### Table of mean nearest-neighbour distance and formation energy: crystals of space group P4/mmm

Calculated with PBE in VASP, the mean nearest-neighbour distance and formation energy of 17 crystals of space group P4/mmm are collected in the table below.

| crystal | mean nearest-neighbour distance (Å) | formation energy (eV/atom) |
|---|---|---|
| BaSr2Hf4PbO12 | 2.2428 | -3.181 |
| HfTiPb2O6 | 2.1608 | -2.418 |
| NaScFe2O4 | 2.0420 | -1.817 |
| SrCoO2 | 2.1039 | -1.808 |
| Ca2LiBiO4 | 2.2457 | -1.740 |
| WGeO4 | 2.1171 | -1.412 |
| W2SO9 | 1.8289 | -1.314 |
| MoSeO2 | 2.0578 | -1.263 |
| Cs2LuAuI6 | 3.1582 | -1.231 |
| V6Cu2CO | 2.1217 | -0.402 |
| CoNi2RuSi8 | 2.3433 | -0.392 |
| Sc2Ga8Cu | 2.7198 | -0.363 |
| AlFeNi2 | 2.4975 | -0.307 |
| MgCuSbBr | 2.6758 | -0.204 |
| Ni2HgSi | 2.5014 | -0.195 |
| CaLiMg2 | 3.1313 | -0.061 |
| CoNi9Pt2 | 2.5172 | -0.042 |

The mean nearest-neighbour distance and the formation energy mostly rise together across the table. Compare BaSr2Hf4PbO12 with W2SO9: the mean nearest-neighbour distance is 2.2428 Å against 1.8289 Å, while the formation energy is -3.181 eV/atom against -1.314 eV/atom, so BaSr2Hf4PbO12 has the lower formation energy despite the larger mean nearest-neighbour distance. With almost equal mean nearest-neighbour distances of 2.2428 Å and 2.2457 Å, the crystals BaSr2Hf4PbO12 and Ca2LiBiO4 still differ in formation energy, at -3.181 eV/atom and -1.740 eV/atom. Cs2LuAuI6 has the largest mean nearest-neighbour distance, 3.1582 Å, while W2SO9 has the smallest, 1.8289 Å.